Table of net spin moment per atom and formation energy for crystals of space group Imm2

What follows are calculated net spin moment per atom and formation energy for 8 crystals of space group Imm2. I did the calculations in GPAW at the PBEsol level. The mean atomic mass I list is simply worked out from the formula of each crystal.

| crystal | net moment per atom (μB) | formation energy (eV/atom) | mean atomic mass (u) |
|---|---|---|---|
| CrCd2Ge2 | 0.720 | 0.38 | 84 |
| Co2NiCu2 | 0.768 | 0.13 | 61 |
| Co3Pd | 1.377 | 0.08 | 71 |
| CoCuPt | 0.717 | -0.01 | 106 |
| Co5NiSi3Ge3 | 0.201 | -0.26 | 55 |
| LaCeZn4 | 0.044 | -0.29 | 90 |
| ZnFe2Co3O8 | 0.357 | -1.18 | 34 |
| TaNbV2O8 | 0.333 | -2.60 | 42 |

The spread in net spin moment per atom is set by Co3Pd, at 1.377 μB, and LaCeZn4, at 0.044 μB. I see a general trend: a larger net spin moment per atom usually comes with a higher formation energy. I'd point out Co3Pd and CrCd2Ge2 as a counterexample. Co3Pd has a net spin moment per atom of 1.377 μB and CrCd2Ge2 one of 0.720 μB, while their formation energies are 0.08 eV/atom and 0.38 eV/atom, so the formation energy of Co3Pd is lower.

Calculations of this kind do not tell us whether all of these crystals can actually be made, and some of them exist only on paper.